The band gap, electron affinity and ionisation energy of 9 films with (001) faces that contain oxygen are given in the table. All of them were obtained from calculations with LDA in GPAW. The structures were not relaxed with the same method. That step had been done with r2SCAN beforehand.

```
crystal       crystal structure    film  band gap (eV)  electron affinity (eV)  ionisation energy (eV)
CsClO4(001)               F-43m   8.1 Å            5.5                    1.80                     7.3
MgHf2O5(001)               Cmcm  10.4 Å            3.6                    2.17                     5.7
ZrGeO4(001)              I4_1/a   5.3 Å            3.5                    4.18                     7.7
Ta2O5(001)                 C2/c  13.4 Å            2.7                    5.96                     8.7
TiO2(001)                P2_1/c  10.0 Å            2.6                    5.41                     8.0
HfSnO4(001)              P2_1/c   5.3 Å            2.3                    4.81                     7.1
BaO(001)              rock salt   5.5 Å            2.0                    1.32                     3.3
MgGeO2(001)                Pnma  15.1 Å            1.5                    3.99                     5.5
SnO2(001)                 Fd-3m   4.5 Å            1.3                    5.20                     6.5
```

Of the crystals in the table, Ta2O5(001) has the largest electron affinity (5.96 eV) and BaO(001) the smallest electron affinity (1.32 eV). As a rough guide, the crystals whose ionisation energy is higher are mostly also the ones whose electron affinity is larger. Compare CsClO4(001) with MgGeO2(001): the ionisation energy is 7.3 eV for CsClO4(001) and 5.5 eV for MgGeO2(001), so CsClO4(001) has the higher ionisation energy. Even so, its electron affinity of 1.80 eV is smaller than the 3.99 eV of MgGeO2(001). Another pair that does not fit is ZrGeO4(001) and SnO2(001). Although ZrGeO4(001) has the higher ionisation energy, at 7.7 eV versus 6.5 eV, its electron affinity is smaller: 4.18 eV against 5.20 eV for SnO2(001).